For 9 crystals that contain silicon, the densities were calculated with r2SCAN0 in VASP. The values are given below. The mean atomic mass requires no calculation beyond the formula.

| crystal | structure | mean atomic mass (u) | density (g/cm³) |
|---|---|---|---|
| SrSiO3 | cubic perovskite | 32.7 | 5.6 |
| ZnSiSbP | I2_12_12_1 | 61.5 | 4.5 |
| Mg2Si | antifluorite | 25.6 | 2.0 |
| Cu2HgSiSe4 | I-42m | 84.0 | 6.2 |
| ZnSiSbAs | I2_12_12_1 | 72.5 | 5.0 |
| Mg4SiGe | P4/mmm | 33.0 | 2.6 |
| ZnSiBiSb | I2_12_12_1 | 106.1 | 6.2 |
| Au2HgSiSe4 | I-42m | 117.3 | 7.8 |
| Li2HgSiSe4 | I-42m | 69.8 | 4.9 |

As a rule, the density rises with the mean atomic mass in this table. Against the tendency, the density of ZnSiSbP is lower than that of SrSiO3 (4.5 g/cm³ against 5.6 g/cm³), although ZnSiSbP has the higher mean atomic mass (61.5 u against 32.7 u).

ZnSiSbP is less dense than SrSiO3 even though its atoms are heavier. The reason is the larger volume per atom of ZnSiSbP, 22.68 Å³, compared with 9.63 Å³ for SrSiO3. Density is mean atomic mass over volume per atom. For SrSiO3 and Mg4SiGe, the mean atomic masses nearly coincide at 32.7 u and 33.0 u, whereas the density is 5.6 g/cm³ for SrSiO3 and 2.6 g/cm³ for Mg4SiGe. The density of Au2HgSiSe4, 7.8 g/cm³, is the highest density in the table. At the other end stands Mg2Si with 2.0 g/cm³. Averaged over the 3 crystals that contain selenium, the density is 6.3 g/cm³. Over the remaining crystals it is 4.3 g/cm³.